Calculated band gap, electron affinity and ionisation energy of single layers

We calculated the band gap, electron affinity and ionisation energy of 9 single layers with HSEsol as implemented in VASP, and the values are collected in the table. The geometries used here were taken from earlier relaxations with PBEsol.

```
crystal  band gap (eV)  electron affinity (eV)  ionisation energy (eV)
CuF2              4.69                    5.25                   9.947
Hf2SnS6           1.83                    5.34                   7.161
VPC2              0.67                    6.21                   6.877
Hf2TiS6           1.29                    5.36                   6.653
SiS2              2.69                    3.55                   6.231
MgO               4.36                    1.71                   6.065
P2Se3             2.62                    3.37                   5.980
P                 1.39                    3.96                   5.347
GeTe              0.86                    3.38                   4.235
```

- Among these crystals, the ionisation energy reached its maximum of 9.947 eV for CuF2 and its minimum of 4.235 eV for GeTe.
- Crystals with a higher ionisation energy generally had a larger electron affinity, although the trend was not strict.
- For CuF2 and VPC2, the relation was reversed: CuF2 had the higher ionisation energy (9.947 eV, compared with 6.877 eV), yet its electron affinity (5.25 eV) was smaller than that of VPC2 (6.21 eV).